## Values of outward shift of the neighbours, gap between filled and empty levels and maximum shift of a host atom for point defects in crystals that contain phosphorus

Calculations with PBEsol, performed in VASP, provide the outward shift of the neighbours, gap between filled and empty levels and maximum shift of a host atom of the 8 point defects in crystals that contain phosphorus shown below.

| crystal | crystal structure | defect | mean outward shift of neighbours (Å) | gap between filled and empty levels (eV) | max. shift of a host atom (Å) |
|---|---|---|---|---|---|
| Al2In4Sb3P3 | P3m1 | P vacancy (site 2 of 3), cell of 35 atoms | -0.340 | 0.00 | 0.67 |
| GaIn5As2P4 | Cm | As vacancy (next to 4 In), cell of 23 atoms | -0.191 | 0.00 | 0.50 |
| AlGa4InP6 | Cm | Ga vacancy (site 3 of 4), cell of 23 atoms | -0.114 | 0.00 | 0.24 |
| Al3Ga3As4P2 | P3m1 | Ga vacancy (site 2 of 3), cell of 35 atoms | -0.310 | 0.00 | 0.32 |
| Ga2SbP | P-4m2 | P-on-Sb antisite, +1% biaxial strain in the (001) plane, cell of 32 atoms | -0.198 | 0.10 | 0.20 |
| Al2Ga3P4N | R3m | N-on-Al antisite (next to 4 P), cell of 30 atoms | -0.257 | 0.13 | 0.37 |
| GaP | zinc blende | P-on-Ga antisite, cell of 32 atoms | 0.045 | 0.18 | 0.04 |
| Ga2In2AsP3 | Pmm2 | As-on-P antisite (site 2 of 2), cell of 32 atoms | 0.065 | 0.52 | 0.07 |

For the 4 crystals that contain aluminium, the mean gap between filled and empty levels comes to 0.03 eV, whereas the other crystals average 0.20 eV. There is a general tendency for the gap between filled and empty levels to be smaller when the maximum shift of a host atom is larger. Compared with the Ga vacancy in AlGa4InP6, the N-on-Al antisite in Al2Ga3P4N has a larger maximum shift of a host atom (0.37 Å versus 0.24 Å) but a larger gap between filled and empty levels (0.13 eV versus 0.00 eV), contrary to the general pattern.